## Computed volume per atom and density across crystals that contain zirconium

Calculations with the unnamed plane-wave code at the PBEsol level have now been completed for 9 crystals that contain zirconium, and the table gives their volume per atom and density.

```
crystal,structure,volume per atom (Å³),density (g/cm³)
Zr2Ir,I4/mcm,19.7,10.6
ZrGe2,Cmcm,17.8,7.4
Zr3N2,R-3c,14.1,7.1
Zr2N,P1,15.7,6.9
ZrTiN2,R-3m,10.6,6.6
Zr2BS,P6_3/mmc,16.0,5.8
Zr5Al4,P6_3/mcm,19.3,5.4
ZrSi2,Cmcm,16.3,5.0
ZrS2,fluorite,19.8,4.4
```

Among these crystals, Zr2Ir has the highest density (10.6 g/cm³) and ZrS2 the lowest (4.4 g/cm³). As far as this table goes, knowing the density says little about the volume per atom. The relation used here is simple: mean atomic mass divided by volume per atom gives the density. In u per Å³ this must be multiplied by 1.6605 to reach g/cm³.